This table holds calculated shear modulus and elastic constant C12 for 10 crystals that contain rhodium. The method is PBE, and the program is SIESTA. Unlike the other columns, the mean atomic mass is taken from the formula alone.

| crystal | mean atomic mass (u) | shear modulus (GPa) | C12 (GPa) |
|---|---|---|---|
| TaCo2Rh (P4/mmm) | 100 | 138 | 202.3 |
| Al4RhIr3 (Im-3m) | 98 | 104 | 171.1 |
| HfRh3 (Cu3Au type) | 122 | 113 | 168.7 |
| AlRh (CsCl type) | 65 | 94 | 146.8 |
| MgRh2O4 (spinel) | 42 | 49 | 141.2 |
| Al4RhRu3 (Im-3m) | 64 | 106 | 141.2 |
| Al2RhOs (Heusler) | 87 | 128 | 140.9 |
| Al2FeRh (Heusler) | 53 | 111 | 127.8 |
| LiRhO2 (R-3m) | 35 | 47 | 104.8 |
| LiAl2Rh (Heusler) | 41 | 59 | 101.1 |

- Crystals with a higher elastic constant C12 mostly have a higher mean atomic mass too.
- Compare MgRh2O4 and Al2RhOs. The elastic constant C12 of MgRh2O4 is higher, 141.2 GPa against 140.9 GPa, but its mean atomic mass is lower: 42 u against 87 u.
- MgRh2O4 (elastic constant C12 141.2 GPa) and Al2RhOs (elastic constant C12 140.9 GPa) are nearly level in elastic constant C12. In mean atomic mass they differ clearly, 42 u against 87 u.